## Crystals that contain gallium, computed formation energy and band gap

Below are 9 crystals that contain gallium. For each, formation energy and band gap were calculated with LDA, using the unnamed code.

```
crystal,structure,formation energy (eV/atom),band gap (eV)
Sc3GaO6,R3,-3.44,4.347
Lu3GaO6,R3,-3.39,3.932
GaAl3N4,Amm2,-1.42,3.365
Al2Ga4PN5,P3m1,-0.77,0.000
La2AlGaNi8,P-6m2,-0.42,0.000
Ga3AsP2,P3m1,-0.38,1.209
La2GaNi8Cu,P-6m2,-0.34,0.000
GaAgTeSe,I2_12_12_1,-0.29,0.196
Ga2AgAs2,Cmmm,0.12,0.000
```

Crystals with a higher formation energy mostly have a smaller band gap. GaAgTeSe and Al2Ga4PN5 break the trend. The formation energy is higher for GaAgTeSe (-0.29 eV/atom) than for Al2Ga4PN5 (-0.77 eV/atom). The band gap is larger for GaAgTeSe (0.196 eV) than for Al2Ga4PN5 (0.000 eV).